This table contains calculated mean nearest-neighbour distance and surface energy for 8 films with (10-10) faces that contain silicon. Method: SevenNet-0. Code: SevenNet 0.13.0.

| crystal | crystal structure | film | mean nearest-neighbour distance (Å) | surface energy (J/m²) |
|---|---|---|---|---|
| Fe2Si(10-10) | P-3m1 | 10.2 Å | 2.33 | 1.74 |
| Si2GeC(10-10) | P6_3mc | 8.8 Å | 2.02 | 0.45 |
| SiPb(10-10) | wurtzite | 7.7 Å | 2.72 | 0.41 |
| NbSiC2(10-10) | P6_3mc | 8.3 Å | 1.90 | 1.84 |
| TiReSi(10-10) | P-62m | 7.9 Å | 2.51 | 1.96 |
| Pd2Si(10-10) | P-62m | 16.8 Å | 2.44 | 1.05 |
| SiO2(10-10) | P3_221 | 11.4 Å | 1.59 | 2.31 |
| ZrReSi(10-10) | P-62m | 18.0 Å | 2.59 | 2.50 |

No clear relation between mean nearest-neighbour distance and surface energy appears in this table. Of the crystals listed, ZrReSi(10-10) has the highest surface energy (2.50 J/m²) and SiPb(10-10) the lowest (0.41 J/m²).